# Calculated shear modulus and transverse speed of sound for crystals of three elements

We calculated the shear modulus and transverse speed of sound of 13 crystals of three elements with r2SCAN+D3(BJ)-ATM, using the unnamed code. The results are shown in the table below. The mean atomic mass is not a result of the calculations. It follows directly from the chemical formula.

```
crystal,structure,shear modulus (GPa),transverse speed of sound (km/s),mean atomic mass (u)
Au2BrF,I4_1md,5.28,0.8,123.2
In4Bi3Sb,P-43m,17.04,1.6,151.0
In2SeS,Pmn2_1,19.80,1.9,85.2
In4SbN3,P-43m,28.36,2.1,77.9
In4SbAs3,P-43m,25.83,2.1,100.7
La3Te2S,I4/mmm,30.02,2.2,117.3
In2SbP,P-4m2,26.89,2.2,95.6
In4SbP3,P-43m,30.27,2.4,84.2
ZrHfO4,Pmmn,69.66,2.9,55.6
GaAlAs2,P-4m2,46.52,3.2,61.6
TiAl2Ag,P4/mmm,56.37,3.2,52.4
Hf3TiN4,Cmmm,174.17,3.8,79.9
Zr3TaC4,Pm-3m,196.78,4.8,62.8
```

There is a tendency in the table: where the transverse speed of sound is higher, the shear modulus is usually higher as well. It is a tendency, not a strict law, so some crystals may not follow it. We can see an exception when we compare GaAlAs2 with ZrHfO4. GaAlAs2 has the higher transverse speed of sound (3.2 km/s against 2.9 km/s), and yet its shear modulus of 46.52 GPa is lower than the 69.66 GPa of ZrHfO4. The crystal with the highest shear modulus is Zr3TaC4 (196.78 GPa), and the one with the lowest shear modulus is Au2BrF (5.28 GPa). We can split the table into two groups. The 6 crystals that contain indium have an average shear modulus of 24.70 GPa, and the other crystals average 82.69 GPa.